We calculated the net spin moment per atom and density of states near the Fermi level of 15 crystals that contain aluminium with LAK in VASP 6.6.1. The results are collected in the table below. Before these calculations, the structures had been relaxed with PBEsol, which is a different method.

\begin{tabular}{lrrr}
\hline
crystal & structure & net moment per atom (μB) & DOS within 0.2 eV of the Fermi level (states/eV per atom) \\
\hline
AlRuBi2O6 & R-3 & 0.10 & 0.408 \\
Al4CoCu3 & P3m1 & 0.21 & 0.350 \\
Al5CoW2 & P4/mmm & 0.25 & 0.261 \\
TiAlCoIr & Pmmm & 0.25 & 0.295 \\
NbCr2AlTe6 & R3 & 0.38 & 0.265 \\
NbCr2AlSe6 & R3 & 0.40 & 0.242 \\
Al3Co2 & R-3m & 0.52 & 0.526 \\
AlCoRh & P3m1 & 0.66 & 0.496 \\
Cr4AlPbC2 & P-6m2 & 0.74 & 0.298 \\
LaMnAl2 & P4/mmm & 0.80 & 0.638 \\
Mn2AlB2 & Cmmm & 0.92 & 0.557 \\
AlFePtRh & Pmmm & 1.01 & 0.572 \\
AlFe3C & Pm-3m & 1.22 & 0.631 \\
AlCo3 & P-6m2 & 1.31 & 0.605 \\
AlFe2Co & P4/mmm & 1.71 & 0.781 \\
\hline
\end{tabular}

The highest density of states near the Fermi level in the table belongs to AlFe2Co (0.781 states/eV per atom), and the lowest to NbCr2AlSe6 (0.242 states/eV per atom). Crystals with a higher density of states near the Fermi level mostly have a larger net spin moment per atom as well. This is a tendency, not a strict rule. AlRuBi2O6 and NbCr2AlSe6 do not follow this tendency. AlRuBi2O6 has the higher density of states near the Fermi level (0.408 states/eV per atom against 0.242 states/eV per atom), but its net spin moment per atom is smaller (0.10 μB against 0.40 μB). This type of calculation does not establish that all of these crystals can be made, and some of them have never existed outside calculations.